Volume per atom, formation energy, minimum optical phonon frequency and maximum zone-centre phonon frequency without LO shift across crystals of space group I4/m that contain oxygen, computed values

The values in the table are computed ones: the volume per atom, formation energy, minimum optical phonon frequency and maximum zone-centre phonon frequency without LO shift of 10 crystals of space group I4/m that contain oxygen, from SevenNet-l3i5 runs in SevenNet.

\begin{tabular}{lrrrr}
\hline
crystal & volume per atom (Å³) & formation energy (eV/atom) & min. optical phonon at Γ (cm⁻¹) & max. phonon at Γ, no LO shift (cm⁻¹) \\
\hline
Sr2PtTeO6 & 13.900 & -1.6319 & -78 & 470 \\
Mg4ZnO5 & 9.763 & -2.4252 & 183 & 489 \\
Ba2SnPbO6 & 15.608 & -1.9299 & 14 & 623 \\
NbPb2BiO6 & 15.406 & -1.6077 & -123 & 713 \\
Sr2NbRuO6 & 13.070 & -2.3637 & -34 & 728 \\
Sr2ZrSnO6 & 14.092 & -2.7397 & -92 & 766 \\
Sr2HfNbO6 & 13.732 & -3.0374 & -59 & 772 \\
Ca2TaBiO6 & 14.444 & -2.4468 & -198 & 775 \\
Sr2HfSnO6 & 13.845 & -2.8152 & -85 & 775 \\
Sr2ZrHfO6 & 14.155 & -3.3126 & -89 & 794 \\
\hline
\end{tabular}

Crystals with a higher formation energy tend to have a lower maximum zone-centre phonon frequency without LO shift, though this is not a strict rule. An example that breaks the trend is NbPb2BiO6, which has a higher formation energy than Mg4ZnO5 (-1.6077 eV/atom and -2.4252 eV/atom) but a maximum zone-centre phonon frequency without LO shift that is higher (713 cm⁻¹ and 489 cm⁻¹).

NbPb2BiO6 has the highest formation energy in the table, at -1.6077 eV/atom, and Sr2ZrHfO6 has the lowest formation energy, at -3.3126 eV/atom. If we split the table into the 3 crystals that contain hafnium and the rest, the mean formation energy comes out at -3.0551 eV/atom and -2.1636 eV/atom respectively. For Mg4ZnO5 the formation energy is -2.4252 eV/atom, for Ca2TaBiO6 it is -2.4468 eV/atom, almost the same. Their maximum zone-centre phonon frequency without LO shift, on the other hand, is 489 cm⁻¹ and 775 cm⁻¹.

In the phonon table, a negative frequency stands for an imaginary one. Where one appears, the structure is not stable in this form.